# Table of densities of states near the Fermi level for crystals of two elements

We calculated the densities of states near the Fermi level of 11 crystals of two elements with LDA, using Elk 10.4.9. The table collects the results. All structures were first relaxed with PBE. The calculations here then started from them. Mean atomic mass comes straight from the formula, not from the calculations.

```
crystal	DOS within 0.2 eV of the Fermi level (states/eV per atom)	mean atomic mass (u)
ZrIr2 (cubic Laves)	0.97	159
CuAu (CsCl type)	0.32	130
CdTe (rock salt)	0.48	120
WAs2 (I4/mmm)	0.75	111
HfC (P6_3/mmc)	0.10	95
Zn5Sn (R32)	0.27	74
Co2Rh (CdI2 type)	2.40	74
GaAs (NiAs type)	0.45	72
NiSi (P2_13)	0.34	43
ScN (rock salt)	0.03	29
VH (rock salt)	0.81	26
```

Sorting by density of states near the Fermi level does not bring the mean atomic mass into any clear order. The density of states near the Fermi level ranges from 0.03 states/eV per atom for ScN up to 2.40 states/eV per atom for Co2Rh.